The volume per atom and density of states near the Fermi level of crystals that contain bismuth from calculation

Here we turn to 13 crystals that contain bismuth. Their volume per atom and density of states near the Fermi level, as listed in the table, come from calculations with PBE performed in Quantum ESPRESSO. The mean atomic mass is not a calculated result. It follows directly from the chemical formula.

| crystal | structure | mean atomic mass (u) | volume per atom (Å³) | DOS within 0.2 eV of the Fermi level (states/eV per atom) |
|---|---|---|---|---|
| NiBiO3 | R3c | 63.13 | 11.7 | 0.5 |
| TiAlBi2O6 | P4/mmm | 58.88 | 11.8 | 0.3 |
| FeRuBi2O6 | R3 | 67.09 | 12.8 | 0.7 |
| MoBiN3 | P4mm | 69.39 | 14.8 | 0.1 |
| InBiN2 | P4/mmm | 87.95 | 15.3 | 0.2 |
| Pd2GeBi | Cm | 123.61 | 19.4 | 0.4 |
| Y4AlPd4Bi | P4/m | 101.73 | 22.4 | 0.6 |
| LiBiSe3 | R-3c | 90.57 | 25.8 | 0.6 |
| PtBi2 | P31m | 204.35 | 27.1 | 0.4 |
| BaSrCrBiSe6 | F-43m | 95.98 | 29.1 | 0.9 |
| GePbBiP | R3m | 129.95 | 32.0 | 0.4 |
| LaBi | CsCl type | 173.94 | 33.3 | 0.9 |
| Hg3Bi2 | Pn-3m | 203.95 | 35.8 | 0.6 |

Broadly speaking, mean atomic mass and volume per atom move together: the crystals whose mean atomic mass is higher mostly show a larger volume per atom. A comparison of Pd2GeBi with LiBiSe3 runs the other way. With 123.61 u against 90.57 u, the mean atomic mass of Pd2GeBi is higher, while its volume per atom, 19.4 Å³ against 25.8 Å³, is smaller.

Another departure concerns PtBi2, whose mean atomic mass of 204.35 u is higher than the 129.95 u of GePbBiP. Even so, the volume per atom of PtBi2 (27.1 Å³) is smaller than that of GePbBiP (32.0 Å³). Taken together, the 3 crystals that contain oxygen reach a mean volume per atom of 12.1 Å³. For the remaining crystals the mean is 25.5 Å³. Within this set, Hg3Bi2 shows the largest volume per atom and NiBiO3 the smallest.